### Maximum atomic orbital moment and maximum atomic spin moment of point defects in crystals that contain gallium

This table holds 12 point defects in crystals that contain gallium. The maximum atomic orbital moment and maximum atomic spin moment shown for each were calculated with PBEsol+SOC in VASP 6.6.1. The crystal structures come from an earlier relaxation with r2SCAN.

| crystal | crystal structure | defect | max. orbital moment of an atom (μB) | max. spin moment of an atom (μB) |
|---|---|---|---|---|
| Zn2GaNO2 | Cmc2_1 | Cd-doped, cell of 36 atoms | 0.01 | 0.220 |
| TaGa2SbO8 | Cmmm | Ga vacancy, cell of 23 atoms | 0.01 | 0.606 |
| GaCuSe2 | I-42d | Ti-doped, cell of 32 atoms | 0.02 | 0.753 |
| GaN | wurtzite | 5.56% Au | 0.14 | 0.519 |
| GaSb | zinc blende | Mn-doped, cell of 32 atoms | 0.04 | 3.848 |
| Li3AlGa2O6 | C2/m | Ni-doped, cell of 48 atoms | 0.07 | 0.896 |
| GaP | zinc blende | Ta-doped, cell of 32 atoms | 0.13 | 0.958 |
| Ga4CdO7 | C2/c | Hg-doped, cell of 24 atoms | 0.04 | 0.342 |
| GaInO3 | P6_3/mmc | Co-doped, cell of 40 atoms | 0.01 | 1.669 |
| MnGa2Se4 | I-4 | 25% Ge | 0.02 | 4.119 |
| AlGaPN | Pmn2_1 | 25% Mn | 0.00 | 3.347 |
| Sc3Al4GaN8 | Cm | Al vacancy (site 1 of 4), cell of 31 atoms | 0.00 | 0.274 |

No crystal in the table has a maximum atomic spin moment above that of MnGa2Se4 with 25% Ge (4.119 μB) or below that of Cd-doped Zn2GaNO2 (0.220 μB). Among these crystals, knowing the maximum atomic orbital moment tells me little about the maximum atomic spin moment.